Table of volume per atom and band gap for crystals that contain zirconium

Below are the volume per atom and band gap of 10 crystals that contain zirconium. Every value was computed with MS2 using VASP 6.6.1.

| crystal | volume per atom (Å³) | band gap (eV) |
|---|---|---|
| ZrTi3O8 (P-42m) | 10.13 | 2.78 |
| ZrO2 (fluorite) | 10.96 | 3.68 |
| ZrHf3O8 (P-42m) | 10.98 | 4.72 |
| ZrGeO4 (Pmn2_1) | 11.20 | 2.23 |
| Zr2HfNb2N5 (I4mm) | 11.31 | 0.00 |
| ZrWN2 (P-6) | 11.58 | 0.00 |
| Zr2CN (R-3m) | 12.48 | 0.00 |
| Sr2ZrTiO6 (P4/mmm) | 13.12 | 2.72 |
| ZrPtRuSi2 (I-4m2) | 15.38 | 0.00 |
| ZrCu2Hg (Heusler) | 15.66 | 0.00 |

The mean band gap is 3.23 eV for the 5 crystals that contain oxygen and 0.00 eV for all the others. Crystals with a larger band gap mostly show a smaller volume per atom, with some exceptions. One exception is Sr2ZrTiO6 against Zr2HfNb2N5: Sr2ZrTiO6 has the larger band gap (2.72 eV against 0.00 eV), yet its volume per atom is larger, at 13.12 Å³ compared with 11.31 Å³. The same happens with ZrHf3O8 and ZrTi3O8: ZrHf3O8 has the larger band gap (4.72 eV vs 2.78 eV), while its volume per atom (10.98 Å³) is larger than that of ZrTi3O8 (10.13 Å³).